Calculated values of substitution energy and density of states near the Fermi level for 16 silicon-doped crystals follow. Method: PBEsol. Program: Quantum ESPRESSO 7.5.

| crystal | crystal structure | defect | substitution energy (eV) | DOS within 0.4 eV of the Fermi level (states/eV per atom) |
|---|---|---|---|---|
| Sc2Al | P6_3/mmc | Si-doped, cell of 36 atoms | -0.72 | 1.13 |
| Mo2C | P-31m | Si-doped, cell of 27 atoms | 2.85 | 0.59 |
| HfMoC | P31m | Si-doped, cell of 27 atoms | 2.57 | 0.58 |
| FeNiAs4 | R-3m | Si-doped, cell of 24 atoms | -0.26 | 0.55 |
| Al5Ni2 | R-3m | Si-doped, cell of 28 atoms | 0.13 | 0.38 |
| Hf2Ti2CN3 | P4/mmm | Si-doped, cell of 32 atoms | 3.50 | 0.37 |
| Zn2AuPtGe2 | R3m | Si-doped, cell of 24 atoms | -0.09 | 0.37 |
| Al4CuPt | R-3m | Si-doped, cell of 24 atoms | 0.24 | 0.33 |
| AlGaAu | I-4m2 | Si-doped, +4.5% biaxial strain in the (001) plane, cell of 24 atoms | 0.42 | 0.29 |
| Ti3NbC4 | Pmmm | Si-doped, cell of 32 atoms | 3.23 | 0.28 |
| LaAl3Au | I4mm | Si-doped, cell of 25 atoms | 0.13 | 0.27 |
| MgAl2Cu | Cmcm | Si-doped, cell of 32 atoms | 0.17 | 0.26 |
| Al10WMo | P312 | Si-doped, cell of 36 atoms | 0.39 | 0.20 |
| SrAg4SbAs | R3m | Si-doped, cell of 28 atoms | 0.68 | 0.20 |
| AlGa3As2N2 | P3m1 | Si-doped, cell of 32 atoms | 0.78 | 0.15 |
| Ga3PN2 | P3m1 | Si-doped, cell of 36 atoms | -0.18 | 0.11 |

The density of states near the Fermi level is highest for Si-doped Sc2Al and lowest for Si-doped Ga3PN2, at 1.13 states/eV per atom and 0.11 states/eV per atom. Knowing the substitution energy says little here about the density of states near the Fermi level. Averaged over the 3 crystals that contain gallium, the density of states near the Fermi level is 0.18 states/eV per atom. Over the others it is 0.42 states/eV per atom.